Calculated transverse speed of sound, elastic constant C44 and Young's modulus for crystals that contain titanium

The table lists transverse speed of sound, elastic constant C44 and Young's modulus for 20 crystals that contain titanium. All values were calculated with PET-OMat-S in UPET.

| crystal | structure | transverse speed of sound (km/s) | C44 (GPa) | Young's modulus (GPa) |
|---|---|---|---|---|
| TiH2 | I4/mmm | 1.6 | 1.1 | 27 |
| MgTiSe3 | R-3 | 2.3 | 21.8 | 63 |
| BaTiGa4 | P6/mmm | 2.1 | 38.1 | 67 |
| TiCrSe2 | P-3m1 | 2.8 | 69.2 | 114 |
| Ti4CS | I-4m2 | 3.3 | 31.6 | 122 |
| Ti2AlMo | Heusler | 2.9 | 58.2 | 126 |
| TiCo | CsCl type | 3.0 | 66.1 | 163 |
| TiFe2RuO6 | R3 | 3.4 | 80.5 | 173 |
| TiMoSe2 | P-3m1 | 3.0 | 129.9 | 174 |
| TiPt2Mo5 | P-4m2 | 2.4 | 50.7 | 195 |
| Ti2NbAl12Mo | P4/mmm | 4.5 | 91.0 | 200 |
| TiAlCoIr | P4mm | 2.8 | 99.3 | 202 |
| TiMnCo2 | Heusler | 3.4 | 104.2 | 217 |
| TiWN | I4_1md | 2.7 | 67.6 | 218 |
| TiSiO4 | I-4m2 | 4.9 | 85.4 | 232 |
| TiAlC2 | R-3m | 4.7 | 78.1 | 237 |
| Ti2RuSi2 | P4/mbm | 4.1 | 105.9 | 238 |
| TiIrWMo | F-43m | 2.7 | 99.4 | 265 |
| TiTa2Nb2WN6 | P-6 | 3.8 | 165.6 | 395 |
| TiTa4N5 | P-6m2 | 4.0 | 172.5 | 513 |

The highest elastic constant C44 belongs to TiTa4N5 (172.5 GPa), and the lowest elastic constant C44 to TiH2 (1.1 GPa). Elastic constant C44 and Young's modulus go together, as a rule. A higher elastic constant C44 mostly comes with a higher Young's modulus. Exceptions exist. Take TiMoSe2: its elastic constant C44, 129.9 GPa, is higher than that of TiAlC2, 78.1 GPa. Yet its Young's modulus, 174 GPa, is lower than that of TiAlC2, 237 GPa.